Computed net spin moments per atom across crystals that contain bismuth

For this exercise we computed the net spin moments per atom of 10 crystals that contain bismuth with WC, using GPAW, and collected the results in the following table. The crystal structures used here had been relaxed beforehand with PBEsol. Only the mean atomic mass stands apart here, as it is obtained from the formula and not from the calculations.

| crystal | structure | mean atomic mass (u) | net moment per atom (μB) |
|---|---|---|---|
| ScRuBi2O6 | R3 | 66.00 | 0.10 |
| VMnBiAs | P3m1 | 97.45 | 0.94 |
| BaMn2Bi2 | I4/mmm | 133.03 | 1.54 |
| Sc2TiBiO6 | R3 | 44.28 | 0.09 |
| NaLiFe2Bi2 | P4mm | 93.26 | 0.81 |
| TiRu2BiO6 | R3 | 55.50 | 0.09 |
| InCoNi2Bi | P3m1 | 100.02 | 0.36 |
| SrFePbBiO6 | F-43m | 65.56 | 0.29 |
| ScFeBi2O6 | R3 | 61.48 | 0.50 |
| FeRuBi2O6 | R3 | 67.09 | 0.39 |

- For the 6 crystals in the table that contain oxygen, the net spin moment per atom averages 0.24 μB. The other crystals have a mean net spin moment per atom of 0.91 μB.
- Crystals with a larger net spin moment per atom tend to have a higher mean atomic mass as well.
- You can see an exception in NaLiFe2Bi2 and InCoNi2Bi: NaLiFe2Bi2 has the larger net spin moment per atom of the two, 0.81 μB compared with 0.36 μB, and still its mean atomic mass (93.26 u) is lower than that of InCoNi2Bi (100.02 u).